Using GPAW with r2SCAN, we calculated the distance to the site's neighbours and maximum gap near the Fermi level of 19 aluminium-doped crystals. The table summarizes the values.

| crystal | crystal structure | defect | mean distance to neighbours (Å) | max. gap near the Fermi level (eV) |
|---|---|---|---|---|
| Si3N4 | I-43d | Al-doped, cell of 28 atoms | 1.858 | 4.589 |
| C | diamond | Al-doped, cell of 54 atoms | 1.779 | 3.458 |
| ZnSiN2 | R-3m | Al-doped, cell of 28 atoms | 2.110 | 2.796 |
| HfGeSn2O8 | Immm | Al-doped, cell of 24 atoms | 1.962 | 2.511 |
| Zn2SeS | P6_3mc | Al-doped, cell of 32 atoms | 2.380 | 2.048 |
| MgZn2Se3 | P3m1 | Al-doped, cell of 24 atoms | 2.459 | 2.004 |
| CdZnS2 | P3m1 | Al-doped, cell of 36 atoms | 2.319 | 1.822 |
| SnC7 | P-43m | Al-doped, cell of 32 atoms | 1.822 | 1.726 |
| HfSiC2 | R3m | Al-doped, cell of 28 atoms | 2.111 | 1.611 |
| ZrSiC2 | R3m | Al-doped, cell of 28 atoms | 2.115 | 1.331 |
| Ge3Sn3N8 | C2 | Al-doped, cell of 28 atoms | 1.873 | 0.932 |
| Si2Ge | P3m1 | Al-doped, cell of 24 atoms | 2.438 | 0.632 |
| Si5Ge6Sn | Pm | Al-doped, cell of 24 atoms | 2.456 | 0.499 |
| Si3Ge5 | P3m1 | Al-doped, cell of 32 atoms | 2.436 | 0.477 |
| CdAs2 | I4_122 | Al-doped, cell of 24 atoms | 2.587 | 0.420 |
| SiGe5 | C2/m | Al-doped, cell of 24 atoms | 2.454 | 0.324 |
| SiGe3 | P3m1 | Al-doped, cell of 36 atoms | 2.454 | 0.272 |
| ZnHgTeS | R3m | Al-doped, cell of 28 atoms | 2.394 | 0.265 |
| Ru4Si3Ge | R3 | Al-doped, cell of 32 atoms | 2.725 | 0.237 |

In most cases, a larger maximum gap near the Fermi level goes together with a smaller distance to the site's neighbours. Comparing Al-doped Zn2SeS with Al-doped Ge3Sn3N8 shows an exception. The maximum gap near the Fermi level of Al-doped Zn2SeS is larger (2.048 eV against 0.932 eV), while its distance to the site's neighbours is larger (2.380 Å against 1.873 Å). Splitting the table by whether the crystals contain nitrogen gives 3 crystals with a mean maximum gap near the Fermi level of 2.772 eV, and a mean of 1.227 eV for the rest.